**Results for crystals of space group I-42d: effective hole mass, effective electron mass and density**

The table below lists effective hole mass, effective electron mass and density for 7 crystals of space group I-42d, all calculated with mBEEF in VASP.

```json
[
  {"crystal": "Ga2GeS", "hole mass (mₑ)": 0.24, "electron mass (mₑ)": 0.08, "density (g/cm³)": 4.6},
  {"crystal": "CdSiAs2", "hole mass (mₑ)": 0.18, "electron mass (mₑ)": 0.08, "density (g/cm³)": 5.0},
  {"crystal": "Ga2GeSe", "hole mass (mₑ)": 0.16, "electron mass (mₑ)": 0.05, "density (g/cm³)": 5.1},
  {"crystal": "CdSiSb2", "hole mass (mₑ)": 0.09, "electron mass (mₑ)": 0.04, "density (g/cm³)": 5.3},
  {"crystal": "AgGaS2", "hole mass (mₑ)": 0.63, "electron mass (mₑ)": 0.20, "density (g/cm³)": 4.6},
  {"crystal": "LiGaSe2", "hole mass (mₑ)": 0.54, "electron mass (mₑ)": 0.33, "density (g/cm³)": 4.2},
  {"crystal": "ZnBeS2", "hole mass (mₑ)": 0.64, "electron mass (mₑ)": 0.42, "density (g/cm³)": 3.4}
]
```

Of all the crystals listed, CdSiSb2 has the highest density (5.3 g/cm³) and ZnBeS2 the lowest (3.4 g/cm³). Sorting by effective electron mass mostly sorts by density in reverse: crystals with a larger effective electron mass generally show a lower density. Taking the 3 crystals that contain sulfur as one group, their mean density is 4.2 g/cm³, while the rest of the table averages 4.9 g/cm³.